Crystals of space group Cmm2: density, minimum direct gap and mean nearest-neighbour distance

This table lists the density, minimum direct gap and mean nearest-neighbour distance of 9 crystals of space group Cmm2. The values were calculated with r2SCAN in VASP. The calculations did not produce the mean atomic mass. It was worked out from the formula.

```
crystal        density (g/cm³)  minimum direct gap (eV)  mean nearest-neighbour distance (Å)  mean atomic mass (u)
Si5Ge3                   3.541                      0.6                               2.3769                 44.79
VCu3Se2S2                4.679                      1.4                               2.2666                 57.96
In5CuSe4S4               4.833                      0.5                               2.4620                 77.27
Mg3Zn3Cd2Te8             4.903                      2.0                               2.7241                 94.67
MgZn2CdTe2Se2            5.021                      1.4                               2.5718                 85.08
ZnSn2O3                  5.499                      1.8                               2.0711                 58.47
Ba3Ti2SnO9               6.375                      2.9                               2.1187                 51.36
Mg2TaSb3O12              6.437                      2.6                               1.9877                 43.71
Hf2TaIrO8                9.944                      1.3                               2.0154                 71.51
```

The table spans values of the mean nearest-neighbour distance from 1.9877 Å to 2.7241 Å. The top value is found for Mg3Zn3Cd2Te8. The bottom value is found for Mg2TaSb3O12. The mean atomic mass and the mean nearest-neighbour distance seem to rise together. There may be exceptions to this. One exception can be seen when Hf2TaIrO8 is compared with Si5Ge3. Hf2TaIrO8 has the higher mean atomic mass, 71.51 u against 44.79 u. But its mean nearest-neighbour distance is smaller, 2.0154 Å against 2.3769 Å.